For this exercise we took 6 crystals of space group F-43m that contain ruthenium and calculated their lattice parameter a, Fermi velocity and density of states near the Fermi level with PBEsol, using GPAW 26.7.0. The results are in the table. Note for beginners: the mean atomic mass was obtained from the chemical formula alone, not from the calculations.

| crystal | a (Å) | mean atomic mass (u) | mean Fermi velocity (×10⁵ m/s) | DOS within 0.2 eV of the Fermi level (states/eV per atom) |
|---|---|---|---|---|
| MgZrGaRu | 6.427 | 71.58 | 4.39 | 0.615 |
| MgZrInRu | 6.612 | 82.85 | 3.85 | 0.692 |
| MgZrAlRu | 6.450 | 60.90 | 3.39 | 0.743 |
| MgZrRuSn | 6.618 | 83.83 | 3.38 | 0.453 |
| AlAgPtRu | 6.162 | 107.75 | 3.26 | 0.942 |
| CoNi2Ru | 5.681 | 69.35 | 1.65 | 1.577 |

As a rule, a higher density of states near the Fermi level went along with a smaller lattice parameter a in this table. The rule was a tendency, and it had exceptions. The trend did not hold for every pair. MgZrInRu had the higher density of states near the Fermi level (0.692 states/eV per atom against 0.615 states/eV per atom), yet its lattice parameter a (6.612 Å) was larger than that of MgZrGaRu (6.427 Å).

For the series MgZrAlRu 0.743 states/eV per atom, MgZrGaRu 0.615 states/eV per atom, MgZrInRu 0.692 states/eV per atom, we replaced one element by the next one down its group. The density of states near the Fermi level changed direction along the way. Of all the crystals, CoNi2Ru had the highest density of states near the Fermi level (1.577 states/eV per atom), while MgZrRuSn had the lowest (0.453 states/eV per atom).